### Densities of states near the Fermi level in crystals of space group P6/mmm from calculations

This table lists the densities of states near the Fermi level of 12 crystals of space group P6/mmm. The values were calculated with MS2 in GPAW. The atomic positions and cells were relaxed with r2SCAN beforehand. The calculations did not produce the mean atomic mass. It was worked out from the formula.

| crystal | DOS within 0.2 eV of the Fermi level (states/eV per atom) | mean atomic mass (u) |
|---|---|---|
| IrPb | 0.35 | 200 |
| YPt6B2 | 0.29 | 142 |
| SrPt6B2 | 0.28 | 142 |
| CaPt6B2 | 0.29 | 137 |
| HfP2 | 0.59 | 80 |
| LaRh3B2 | 0.53 | 78 |
| TaB2 | 0.33 | 68 |
| HfC2 | 0.26 | 68 |
| HfB2 | 0.10 | 67 |
| LaNi3B2 | 0.71 | 56 |
| VB2 | 0.39 | 24 |
| TiB2 | 0.14 | 23 |

Knowing the density of states near the Fermi level of a crystal in this table does not help much to guess its mean atomic mass. The highest density of states near the Fermi level in the table belongs to LaNi3B2 (0.71 states/eV per atom). The lowest density of states near the Fermi level belongs to HfB2 (0.10 states/eV per atom).